# Work function and surface energy computed for films that contain silver

The data set contains 10 films that contain silver. For each, the work function and surface energy were calculated with PBEsol, using GPAW 26.7.0.

```
crystal          crystal structure    film  work function (eV)  surface energy (J/m²)
AgO(001)                    I4_1/a   6.9 Å                4.56                    0.8
CaAg(001)                     Cmcm  18.3 Å                3.13                    0.8
AgRu3(110)                  P4/mmm   3.8 Å                4.94                    2.6
MgCdAg2(110)               Heusler   9.3 Å                4.30                    1.0
CoAg(11-20)                WC type   9.3 Å                4.34                    1.2
InAgBi(010)                   Imm2   6.3 Å                4.00                    0.6
CoAgO2(11-20)                 R-3m   7.1 Å                4.56                    1.6
InCuAgSn(11-20)               P3m1   4.3 Å                4.31                    0.8
Mg3Ag(0001)               P6_3/mmc   4.9 Å                3.82                    0.8
Zn2AgAu(110)               Heusler   6.6 Å                4.75                    1.0
```

Values of the surface energy lie between 0.6 J/m², for InAgBi(010), and 2.6 J/m², for AgRu3(110). Crystals with a higher surface energy tend to have a larger work function as well, although the relation is not strict. The tendency does not hold for MgCdAg2(110) and AgO(001). Although the surface energy of MgCdAg2(110) is higher (1.0 J/m² compared with 0.8 J/m²), its work function, 4.30 eV, is smaller than that of AgO(001), 4.56 eV.